## Crystals of space group I4/m, band gaps from calculation

We report calculated band gaps for 7 crystals of space group I4/m. Calculations used WC in SIESTA 5.4.2. Crystal structures were relaxed beforehand with PBE. The mean atomic masses listed are formula-based values, not calculation results.

| crystal | band gap (eV) | mean atomic mass (u) |
|---|---|---|
| ScHf4N5 | 0.000 | 82.90 |
| ZrTiPb2O6 | 2.084 | 64.95 |
| HfNb4N5 | 0.000 | 62.01 |
| Sr2TiSnO6 | 2.707 | 43.78 |
| Sr2ZrTiO6 | 2.531 | 41.03 |
| Ca2ZrTiO6 | 2.809 | 31.52 |
| Mg2ZrTiO6 | 2.510 | 28.37 |

Moving down the group, the band gap varies non-monotonically (Mg2ZrTiO6 2.510 eV, Ca2ZrTiO6 2.809 eV, Sr2ZrTiO6 2.531 eV). In most cases the band gap is smaller where the mean atomic mass is higher. For Sr2TiSnO6 and Mg2ZrTiO6 the trend does not hold: Sr2TiSnO6 has the higher mean atomic mass (43.78 u, 28.37 u for Mg2ZrTiO6), and its band gap of 2.707 eV is larger than the 2.510 eV of Mg2ZrTiO6. Mean band gap: 2.484 eV for the 4 crystals that contain zirconium, 0.902 eV for the rest.